In the table I have put together the minimum direct gap and ionisation energy of 7 sheets that contain germanium. I calculated every value myself in GPAW 26.7.0 at the r2SCAN level. The crystal structures used here had already been relaxed with rev-vdW-DF2.

| crystal | form | minimum direct gap (eV) | ionisation energy (eV) |
|---|---|---|---|
| Ge2TeSe | single layer | 0.79 | 4.4 |
| GeSe | 3 layers | 1.15 | 4.7 |
| Ge2SeS | 3 layers | 1.41 | 4.9 |
| Ge2PBr | single layer | 1.44 | 5.7 |
| Ge4Se3S | single layer | 1.44 | 4.7 |
| GeSnS2 | single layer | 1.66 | 4.9 |
| GeS | 2 layers | 1.69 | 5.1 |

Crystals with a larger minimum direct gap mostly have a higher ionisation energy as well, though this is a tendency and not a strict rule. For Ge4Se3S and Ge2SeS, the relation is reversed. The minimum direct gap of Ge4Se3S is larger (1.44 eV against 1.41 eV), but its ionisation energy is lower (4.7 eV against 4.9 eV).

At the top of the range for minimum direct gap is GeS with 1.69 eV, and at the bottom is Ge2TeSe with 0.79 eV. I split the table into the 4 crystals that contain sulfur and the rest. The first group has a mean minimum direct gap of 1.55 eV, the second one of 1.13 eV.